Computed density and volume per atom in crystals of space group P3m1

For 11 crystals of space group P3m1 I calculated the density and volume per atom with r2SCAN, using the unnamed plane-wave code. The results are in the table.

```
crystal    density (g/cm³)  volume per atom (Å³)
In3As2P                5.3                  27.6
Mg3TeSeS               3.2                  27.3
PdTeSe                 7.7                  22.5
Ga8As7P                5.2                  22.4
In2PN                  5.6                  20.4
AuPd2SnSb             10.9                  19.8
Ag2AuSn               11.3                  19.5
Ti3VAl2N2              4.5                  12.7
MoC                    7.5                  11.9
ScAlB2N4               3.4                   9.1
SiC2                   3.2                   8.9
```

Plotting the density against the volume per atom for these crystals gave no clear pattern. The density in g/cm³ equals 1.6605 times the mean atomic mass (in u) divided by the volume per atom (in Å³).